For 11 point defects in crystals that contain tellurium we calculated the maximum gap near the Fermi level, outward shift of the neighbours and maximum shift of a host atom with PBEsol in GPAW 26.7.0, and the results are in the table below.

\begin{tabular}{lrrrrr}
\hline
crystal & crystal structure & defect & max. gap near the Fermi level (eV) & mean outward shift of neighbours (Å) & max. shift of a host atom (Å) \\
\hline
Cd4TeSe3 & P-43m & Te vacancy, cell of 31 atoms & 1.135 & -0.46 & 0.751 \\
Ga7Te10 & R32 & Te vacancy (site 2 of 5), cell of 33 atoms & 0.708 & -0.28 & 0.540 \\
ScGeBiTe4 & – & Ge-on-Te antisite (next to 3 Bi and 3 Ge), sheet, cell of 28 atoms & 0.773 & -0.22 & 0.294 \\
GeSnTeS & R3m & S-on-Te antisite, cell of 28 atoms & 0.224 & -0.18 & 0.194 \\
ZnCdTeSe & P3m1 & Zn vacancy, cell of 35 atoms & 0.693 & -0.18 & 0.262 \\
ZnTe & P6\_222 & Zn vacancy, cell of 23 atoms & 0.574 & -0.14 & 0.171 \\
TeO2 & P4\_12\_12 & O vacancy, cell of 23 atoms & 1.517 & -0.13 & 0.256 \\
BiSbTe2S & – & Sb-on-Te antisite (next to 1 Bi and 2 Sb), sheet, cell of 20 atoms & 0.629 & -0.08 & 0.175 \\
BiSbTeSe2 & – & Se vacancy (next to 2 Bi and 1 Sb), sheet, cell of 19 atoms & 0.387 & -0.06 & 0.167 \\
MnZnTe2 & P-4m2 & Mn-on-Zn antisite, cell of 32 atoms & 0.885 & 0.03 & 0.036 \\
ScSbTe2Se & – & Sb-on-Sc antisite, sheet, cell of 35 atoms & 0.956 & 0.16 & 0.171 \\
\hline
\end{tabular}

On the whole, the maximum shift of a host atom and the outward shift of the neighbours move in opposite directions: a larger maximum shift of a host atom tends to come with a smaller outward shift of the neighbours. The Sb-on-Te antisite in BiSbTe2S and the Zn vacancy in ZnTe go the other way. Although the maximum shift of a host atom of the Sb-on-Te antisite in BiSbTe2S (0.175 Å) is larger than that of the Zn vacancy in ZnTe (0.171 Å), the outward shift of the neighbours of the Sb-on-Te antisite in BiSbTe2S (−0.08 Å) is larger than that of the Zn vacancy in ZnTe (−0.14 Å). The maximum shift of a host atom ranges from 0.036 Å for the Mn-on-Zn antisite in MnZnTe2 up to 0.751 Å for the Te vacancy in Cd4TeSe3.